Crystals of space group Immm that contain tin: lattice parameter b and band gap

This page gathers lattice parameter b and band gap for 8 crystals of space group Immm that contain tin. None of these numbers are measured. They come from r2SCAN calculations run in GPAW.

| crystal | b (Å) | band gap (eV) |
|---|---|---|
| CuAgAu2Sn2 | 4.2204 | 0.000 |
| CuAg3Sn2 | 4.2711 | 0.000 |
| CuAu3Sn2 | 4.2986 | 0.000 |
| SnPb4S5 | 5.9394 | 0.303 |
| Si2GeSnO8 | 6.1398 | 3.354 |
| HfSiSn2O8 | 6.5333 | 2.953 |
| SiSn3O8 | 6.5367 | 2.297 |
| GeSn3O8 | 6.5937 | 1.849 |

- The 4 crystals that contain oxygen have a mean band gap of 2.613 eV. For the others the mean is 0.076 eV.
- If you compare pairs of crystals, the one with the larger band gap mostly also has the larger lattice parameter b.
- Not every pair follows this. For Si2GeSnO8 the band gap is 3.354 eV and the lattice parameter b is 6.1398 Å. For GeSn3O8 they are 1.849 eV and 6.5937 Å. So the larger band gap here comes with the smaller lattice parameter b.

A calculated crystal is not always one that can be made. Some of the crystals here exist only on paper, and calculations like these cannot settle the question.